## Crystals of space group P6_3/mmc that contain silicon: Young's modulus, elastic constant C44 and lattice parameter a

Listed below are 6 crystals of space group P6_3/mmc that contain silicon with their Young's modulus, elastic constant C44 and lattice parameter a, as calculated with PBEsol in GPAW.

| crystal | Young's modulus (GPa) | C44 (GPa) | a (Å) |
|---|---|---|---|
| Ti3SiC2 | 360.4 | 168 | 3.045 |
| TaBeSi | 304.7 | 137 | 3.664 |
| TiBeSi | 259.7 | 128 | 3.667 |
| Si | 148.5 | 47 | 3.839 |
| SiGe | 135.6 | 47 | 3.925 |
| SiSn | 92.9 | 31 | 4.234 |

Without exception, each step up in lattice parameter a across the table was a step down in Young's modulus. Of the crystals listed, Ti3SiC2 had the highest Young's modulus, 360.4 GPa, and SiSn had the lowest Young's modulus, 92.9 GPa.